Crystals of space group P2_1/c: mean nearest-neighbour distance and band gap

For 6 crystals of space group P2_1/c, the table gives the mean nearest-neighbour distance and band gap that the unnamed code yields at the PBEsol level.

```
crystal  mean nearest-neighbour distance (Å)  band gap (eV)
Al4RuOs                               2.5654           0.00
HfVS4                                 2.3513           0.00
TiSe2                                 2.4894           0.00
ZrSe2                                 2.6476           0.16
HfSe2                                 2.6447           0.38
LiTaO3                                1.9139           4.01
```

The mean nearest-neighbour distance does not follow the band gap in any clear way here. Going down the group in TiSe2 2.4894 Å, ZrSe2 2.6476 Å, HfSe2 2.6447 Å, the mean nearest-neighbour distance does not move in one direction only.

Measured band gaps are usually larger than those that PBEsol yields.